### Computed mean nearest-neighbour distance and band gap for a set of crystals of space group R3

We compute the mean nearest-neighbour distance and band gap of 6 crystals of space group R3 with r2SCAN+rVV10, using the unnamed code, and collect the results in the table below.

```
crystal     mean nearest-neighbour distance (Å)  band gap (eV)
ScFe2BiO6                                  2.00          0.926
Li2BiSbO6                                  2.02          2.307
PtIClO8                                    1.69          0.470
YScAl2O6                                   1.97          5.068
Mg2Zn3CdO6                                 1.98          1.724
MgZn3Cd2O6                                 1.99          1.105
```

Across the table, the mean nearest-neighbour distance gives no clear indication of the band gap.